Here we turn to 10 crystals that contain yttrium, whose effective hole mass and maximum zone-centre phonon frequency without LO shift were calculated with PBEsol. All calculations were made in VASP, and the table below sets out the results.

```
crystal                  hole mass (mₑ)  max. phonon at Γ, no LO shift (cm⁻¹)
KYTe2 (R-3m)                       0.32                                181.95
Y5InN6 (P2/m)                      0.39                                564.90
YAlAsP (R3m)                       0.39                                393.74
YAl4N5 (I4/m)                      0.46                                744.48
Y2GaInN4 (R3m)                     0.63                                587.34
YBO3 (cubic perovskite)            0.69                                606.75
YAlO3 (Imma)                       0.97                                759.94
YAlO3 (P6_3/mmc)                   1.16                                848.70
YVO4 (I4_1/a)                      2.09                                830.59
YNbO4 (I-4m2)                      2.80                                687.96
```

The highest maximum zone-centre phonon frequency without LO shift in the table belongs to YAlO3 (P6_3/mmc) (848.70 cm⁻¹), the lowest to KYTe2 (181.95 cm⁻¹). On the whole, the maximum zone-centre phonon frequency without LO shift is higher where the effective hole mass is larger. This is a tendency, not a strict law. Exceptions exist, and YBO3 and YAl4N5 provide one. Although YBO3 has the larger effective hole mass of the two, 0.69 mₑ against 0.46 mₑ, its maximum zone-centre phonon frequency without LO shift of 606.75 cm⁻¹ is lower than that of YAl4N5, 744.48 cm⁻¹. The same kind of exception appears when YNbO4 is set beside YAlO3 (Imma). Here YNbO4 has the larger effective hole mass (2.80 mₑ, compared with 0.97 mₑ), and yet its maximum zone-centre phonon frequency without LO shift is lower (687.96 cm⁻¹, compared with 759.94 cm⁻¹). Averaged over the 5 crystals that contain oxygen, the maximum zone-centre phonon frequency without LO shift comes to 746.79 cm⁻¹, compared with 494.48 cm⁻¹ for the rest.